For 15 crystals that contain selenium, the density, volume per atom and minimum direct gap were calculated with r2SCAN. The calculations were done in VASP 6.6.1. The table shows the results.

```
crystal	structure	density (g/cm³)	volume per atom (Å³)	minimum direct gap (eV)
GaInSe2	I222	5.44	26.1	0.22
YTaSe4	C2/c	6.49	25.0	0.61
Pb5Te2SeS2	I4mm	7.63	31.2	0.81
BeCd4Te3Se2	Cm	5.57	29.8	1.09
ZnCdSeS	Pm	5.00	24.0	1.40
MgZn2Te2Se	Cm	4.83	28.0	1.47
MgCd2Se3	Cmc2_1	4.81	28.0	1.74
Be3Cd3SeS5	P3m1	4.15	20.1	2.13
Cs2SnSe3	C2/m	4.17	41.3	2.24
Mg5TeSe4	I4/m	4.34	21.6	2.26
Cs2Se	P6_3/mmc	4.55	42.0	2.51
KYSe2	R-3m	4.08	29.1	3.18
Mg5Se2S3	R3m	2.60	24.0	3.41
Mg5SeS4	I-4m2	2.35	23.3	3.73
NaSeCN	R3m	2.47	21.5	3.84
```

Among these crystals, the density is highest for Pb5Te2SeS2, with 7.63 g/cm³. It is lowest for Mg5SeS4, with 2.35 g/cm³. Most crystals with a larger minimum direct gap show a lower density. This does not have to hold for every pair. The trend does not hold for Cs2Se and Be3Cd3SeS5. Cs2Se has a minimum direct gap of 2.51 eV, while Be3Cd3SeS5 has 2.13 eV. However, Cs2Se has a density of 4.55 g/cm³, which is higher than the 4.15 g/cm³ of Be3Cd3SeS5. The mean density differs between two groups. It is 5.59 g/cm³ for the 4 crystals that contain tellurium. It is 4.19 g/cm³ for the others.